**Calculated Young's modulus and bulk modulus of crystals that contain oxygen**

Calculated Young's modulus and bulk modulus are given for 8 crystals that contain oxygen. The calculations used PBE and were run in VASP. Unlike the other columns, the mean atomic mass is obtained from the formula and not computed.

| crystal | structure | mean atomic mass (u) | Young's modulus (GPa) | bulk modulus (GPa) |
|---|---|---|---|---|
| SiCO4 | C222_1 | 17.35 | 138.07 | 54 |
| K2BiSbO6 | R3 | 50.49 | 69.19 | 57 |
| LiNiIO6 | P312 | 32.06 | 75.67 | 65 |
| Sr4MgZnB4O12 | C2/m | 30.70 | 120.91 | 95 |
| Y2ZrCdO6 | P2_1/c | 47.74 | 119.90 | 99 |
| Li2HfWO6 | R3 | 47.22 | 201.92 | 120 |
| Sr2HfPbO6 | P4/mmm | 65.69 | 191.11 | 136 |
| CO2 | Fd-3m | 14.67 | 332.50 | 212 |

The Young's modulus ranges from 69.19 GPa for K2BiSbO6 to 332.50 GPa for CO2. In general, the Young's modulus is higher where the bulk modulus is higher. The relation is a tendency, not a rule. A counterexample is LiNiIO6 against SiCO4: its bulk modulus is higher (65 GPa against 54 GPa), but its Young's modulus of 75.67 GPa is lower than the 138.07 GPa of SiCO4.